# Computed electron affinity, band gap and ionisation energy across films that contain nitrogen

The table below lists electron affinity, band gap and ionisation energy for 19 films that contain nitrogen, all calculated at the PBE level with SIESTA. The crystal structures used here had been relaxed beforehand with PBEsol.

```
crystal             crystal structure                    film  electron affinity (eV)  band gap (eV)  ionisation energy (eV)
Sb3N5(001)                       Cmcm                  15.6 Å                    5.37            0.2                    5.58
ZnSiN2(11-20)                     R3m                   4.6 Å                    4.47            1.0                    5.50
Al5P3N2(110)                        –  10 Å, N at the surface                    4.45            0.3                    4.71
AlGa4N5(100)                      I-4                   3.5 Å                    4.07            1.1                    5.13
ZnGeN2(100)                    Pna2_1                  10.9 Å                    4.02            1.2                    5.25
ScAlN2(10-10)                    R-3m                   5.3 Å                    3.89            0.5                    4.36
ScInN2(11-20)                    R-3m                   8.1 Å                    3.66            0.0                    3.72
GaN(10-10)                   wurtzite                   5.5 Å                    3.59            2.0                    5.63
ScAlInN3(11-20)                  P3m1                   7.8 Å                    3.47            0.4                    3.84
Mg2SiSnN4(100)                    I-4                   4.7 Å                    3.34            0.9                    4.24
Sc2InN3(10-10)                  P-3m1                  11.2 Å                    3.04            0.4                    3.42
Sc3Al2N5(100)                    C2/m                   8.8 Å                    2.75            0.9                    3.69
Sc3AlInN5(110)                   I4mm                   6.7 Å                    2.64            1.0                    3.63
NaScZn4N4(100)                   P2/m                   5.8 Å                    2.23            1.1                    3.38
MgSiN2(100)                    Pna2_1                   5.3 Å                    2.17            2.5                    4.68
ScGaN2(11-20)                    P3m1                   8.4 Å                    2.15            1.9                    4.07
YScAlN3(11-20)                   P3m1                   9.5 Å                    1.98            0.9                    2.91
NaLi2Sc3N3Cl3(010)                 Cm                  15.0 Å                    1.78            3.0                    4.73
ScAl2N3(10-10)                      –  8 Å, Sc at the surface                    1.27            1.9                    3.21
```

With some exceptions, the crystals whose electron affinity is larger also show a higher ionisation energy. For ScInN2(11-20) and NaLi2Sc3N3Cl3(010), things go the other way: ScInN2(11-20) leads in electron affinity with 3.66 eV against 1.78 eV, but its ionisation energy is lower, at 3.72 eV compared with 4.73 eV. The largest electron affinity in the table belongs to Sb3N5(001), at 5.37 eV, and the smallest to ScAl2N3(10-10), at 1.27 eV. Of the crystals listed, 11 contain scandium. Their mean electron affinity is 2.62 eV, while the remaining ones average 3.94 eV.